## Computed mean nearest-neighbour distance and surface energy across films that contain phosphorus

Using MACE and MACE-MPA-0+D3(BJ), we calculated the mean nearest-neighbour distance and surface energy of 14 films that contain phosphorus, and the table that follows lists them for each crystal.

| crystal | crystal structure | film | mean nearest-neighbour distance (Å) | surface energy (J/m²) |
|---|---|---|---|---|
| In4AsP3(11-20) | R3m | 4.2 Å | 2.519 | 0.65 |
| Al3In3Sb2AsP3(10-10) | P31m | 18.9 Å | 2.489 | 0.41 |
| Ga2SbP(100) | Pmn2_1 | 4.1 Å | 2.398 | 0.62 |
| Ga3SbP2(010) | Imm2 | 18.2 Å | 2.394 | 1.01 |
| Al3SbAsP(010) | Cm | 6.1 Å | 2.393 | 0.84 |
| Ga4InAs2P3(11-20) | R3m | 8.0 Å | 2.388 | 0.78 |
| Ga2AsP(010) | Cm | 17.6 Å | 2.374 | 0.86 |
| Ga3AsP2(010) | Imm2 | 17.5 Å | 2.361 | 1.03 |
| AlGa4P5(100) | I-4m2 | 5.8 Å | 2.323 | 1.02 |
| AlP(11-20) | wurtzite | 7.7 Å | 2.315 | 1.02 |
| Al4GaP5(100) | Imm2 | 3.9 Å | 2.307 | 0.99 |
| Al2In2PN3(010) | Cm | 7.0 Å | 1.968 | 1.32 |
| Al3PN2(100) | Imm2 | 8.4 Å | 1.938 | 1.68 |
| BP(110) | zinc blende | 9.6 Å | 1.902 | 2.22 |

Crystals with a higher surface energy tend to have a smaller mean nearest-neighbour distance. You can see an exception in Ga3AsP2(010) and Al4GaP5(100): Ga3AsP2(010) has the higher surface energy of the two, 1.03 J/m² compared with 0.99 J/m², and still its mean nearest-neighbour distance (2.361 Å) is larger than that of Al4GaP5(100) (2.307 Å). The surface energy ranges from 0.41 J/m² for Al3In3Sb2AsP3(10-10) up to 2.22 J/m² for BP(110). Averaged over the 6 crystals that contain arsenic, the surface energy comes to 0.76 J/m², compared with 1.24 J/m² for the rest of the table.